This table brings together 16 films with (110) faces and reports their ionisation energy, minimum direct gap and electron affinity, which we compute with HSE06 in VASP. Before these calculations, the crystal structures had been relaxed with PBE.

| crystal | crystal structure | film | ionisation energy (eV) | minimum direct gap (eV) | electron affinity (eV) |
|---|---|---|---|---|---|
| BaCaMg4N4(110) | – | 11 Å, Ca at the surface | 3.842 | 0.64 | 3.25 |
| RbKAu2(110) | Heusler | 14.5 Å | 3.449 | 0.76 | 2.79 |
| HgSe(110) | zinc blende | 11.1 Å | 5.822 | 0.95 | 4.88 |
| HfC(110) | zinc blende | 7.1 Å | 3.738 | 1.01 | 2.76 |
| MgSnPb4S6(110) | P2/m | 10.8 Å | 4.984 | 1.18 | 3.81 |
| In2AsP(110) | – | 8 Å, As at the surface | 5.345 | 1.74 | 3.61 |
| InAgSe2(110) | I-42d | 10.9 Å | 6.250 | 1.77 | 4.48 |
| InP(110) | – | 8 Å, P at the surface | 5.645 | 1.93 | 3.71 |
| BaTe(110) | rock salt | 12.5 Å | 4.324 | 1.95 | 2.37 |
| BAs(110) | zinc blende | 10.2 Å | 5.617 | 2.41 | 4.43 |
| LiInTe2(110) | I-42d | 9.2 Å | 6.149 | 2.43 | 3.71 |
| GeSnO4(110) | I4_1md | 9.4 Å | 9.315 | 3.17 | 6.15 |
| CsH(110) | CsCl type | 10.9 Å | 3.459 | 3.45 | 0.80 |
| TiO2(110) | I4_1/amd | 6.7 Å | 7.514 | 3.62 | 3.91 |
| SiO2(110) | rutile | 15.0 Å | 9.208 | 5.56 | 3.65 |
| SiGeO4(110) | C222_1 | 15.2 Å | 9.592 | 5.86 | 3.78 |

At the top of the range in electron affinity stands GeSnO4(110) with 6.15 eV. At the bottom stands CsH(110) with 0.80 eV. As a rule, the crystals with the higher ionisation energy also show the larger electron affinity. SiO2(110) and BAs(110) run against this trend: SiO2(110) has the higher ionisation energy (9.208 eV against 5.617 eV), yet its electron affinity is smaller, 3.65 eV against 4.43 eV. With almost equal ionisation energy (9.315 eV for GeSnO4(110), 9.208 eV for SiO2(110)), the two crystals still reach quite different values of electron affinity, 6.15 eV and 3.65 eV.